Crystals of four elements: densities of states near the Fermi level

For 8 crystals of four elements we tabulate the densities of states near the Fermi level. These are computed results, obtained with PBE using PySCF. Before these calculations, the structures were relaxed using r2SCAN, which is not the method used for the values here. Bear in mind that the mean atomic mass is a property of the formula alone and not an output of the calculations.

| crystal | structure | DOS within 0.2 eV of the Fermi level (states/eV per atom) | mean atomic mass (u) |
|---|---|---|---|
| AlIn2SbP2 | P3m1 | 0.049 | 73.39 |
| RhRu3W2Mo2 | Pm | 0.804 | 120.71 |
| HgPb2Te2Se | I4mm | 0.430 | 158.19 |
| AlBPN | Pmm2 | 0.171 | 20.69 |
| AlAsPN | Pmm2 | 0.200 | 36.72 |
| PdPt3Si3Ge | Pm | 0.251 | 106.07 |
| TaNbCN | P4/mmm | 0.403 | 74.97 |
| AlIn2SbN2 | P3m1 | 0.222 | 67.73 |

The density of states near the Fermi level and the mean atomic mass tend to rise together: a higher density of states near the Fermi level mostly goes with a higher mean atomic mass. One case running against this is AlAsPN, whose density of states near the Fermi level (0.200 states/eV per atom) exceeds that of AlIn2SbP2 (0.049 states/eV per atom) while its mean atomic mass (36.72 u) is lower than that of AlIn2SbP2 (73.39 u). For the density of states near the Fermi level, the extremes are RhRu3W2Mo2 (0.804 states/eV per atom) and AlIn2SbP2 (0.049 states/eV per atom), the former being the highest and the latter the lowest.